The table gives formation energy and minimum direct gap for 8 crystals that contain germanium, calculated with PBEsol in Quantum ESPRESSO.

```
crystal           structure  formation energy (eV/atom)  minimum direct gap (eV)
Ge3Sn3N8               Imm2                        0.03                     0.51
GeSnO3     cubic perovskite                       -1.06                     2.40
Zr2SiGeO8              Cmm2                       -2.76                     2.54
Si3Ge5                   Pm                        0.02                     0.30
K3LiGe4                Pnma                       -0.26                     1.13
Ru2Ge3                P-4c2                       -0.39                     0.34
MgGe2SnN4                Cm                       -0.20                     1.45
HfGeO4             P2_12_12                       -2.61                     3.12
```

The formation energy ranges from -2.76 eV/atom for Zr2SiGeO8 to 0.03 eV/atom for Ge3Sn3N8. As a rule, though with exceptions, a crystal with a larger minimum direct gap here has a lower formation energy. MgGe2SnN4 and Ru2Ge3 are an exception. The minimum direct gap of MgGe2SnN4, 1.45 eV, exceeds that of Ru2Ge3, 0.34 eV, yet the formation energy of MgGe2SnN4 is higher: -0.20 eV/atom against -0.39 eV/atom. Mean formation energy: -2.14 eV/atom for the 3 crystals that contain oxygen, -0.16 eV/atom for the rest.